The table below lists the band gap and mean nearest-neighbour distance of 10 films with (010) faces that contain gallium, all calculated with PBE in GPAW 26.7.0.

```
crystal           crystal structure                     film  band gap (eV)  mean nearest-neighbour distance (Å)
Al2GaIn2As5(010)                 Cm                    4.2 Å          1.721                                 2.47
Ga2Se3(010)                      Cc                    6.0 Å          1.449                                 2.39
GaInS3(010)                      Cm                    5.7 Å          1.314                                 2.35
Ga5Sb2As3(010)                   Cm                    4.2 Å          1.245                                 2.49
Ga(010)                        Cmce                   11.6 Å          0.000                                 2.65
Ti4GaSi2Ge(010)                   –  10 Å, Ge at the surface          0.000                                 2.53
ZnGa4PtSi4(010)                   –  12 Å, Si at the surface          0.000                                 2.47
Ga9SnPb2(010)                     –   8 Å, Pb at the surface          0.000                                 2.61
Zn2Ga9Sn(010)                     –   8 Å, Zn at the surface          0.000                                 2.61
ZnGa8Pt(010)                   C222                   17.3 Å          0.000                                 2.58
```

The mean nearest-neighbour distance ranges from 2.35 Å for GaInS3(010) up to 2.65 Å for Ga(010). There is a general tendency for the mean nearest-neighbour distance to be smaller in crystals whose band gap is larger, with some exceptions. Al2GaIn2As5(010) and GaInS3(010) break the pattern: Al2GaIn2As5(010) has the larger band gap of the two (1.721 eV versus 1.314 eV), and still its mean nearest-neighbour distance (2.47 Å) is larger than that of GaInS3(010) (2.35 Å).